Crystals that contain barium: density and mean nearest-neighbour distance

Values of density and mean nearest-neighbour distance for 10 crystals that contain barium follow. They were calculated with SevenNet-0 in SevenNet. The mean atomic mass column comes from the formula alone.

```
crystal     structure  density (g/cm³)  mean atomic mass (u)  mean nearest-neighbour distance (Å)
Ba2Si3Ge       C222_1            4.423                    72                               2.7181
Ba3Nb2CdO9      P-3m1            6.217                    57                               2.2088
BaSrPb2O6      P4/mmm            7.555                    74                               2.3321
BaTaSbO6         P312            6.073                    60                               2.0974
BaCaZrTiO6      F-43m            5.025                    41                               2.1733
BaCdSbF        P4/nmm            6.087                    98                               2.8436
BaCd2P2         P-3m1            5.358                    85                               2.8074
BaSr3Zr2O8       Amm2            5.151                    51                               2.2098
Ba2TaAlSe6     P4/mmm            5.801                    96                               2.7381
BaPd2As2       I4/mmm            7.621                   100                               2.7766
```

The largest mean nearest-neighbour distance belongs to BaCdSbF, at 2.8436 Å. The smallest mean nearest-neighbour distance belongs to BaTaSbO6, at 2.0974 Å. Crystals with a higher mean atomic mass mostly have a larger mean nearest-neighbour distance. Compared with BaSr3Zr2O8, BaTaSbO6 has the higher mean atomic mass (60 u against 51 u), yet its mean nearest-neighbour distance of 2.0974 Å is smaller than the 2.2098 Å of BaSr3Zr2O8.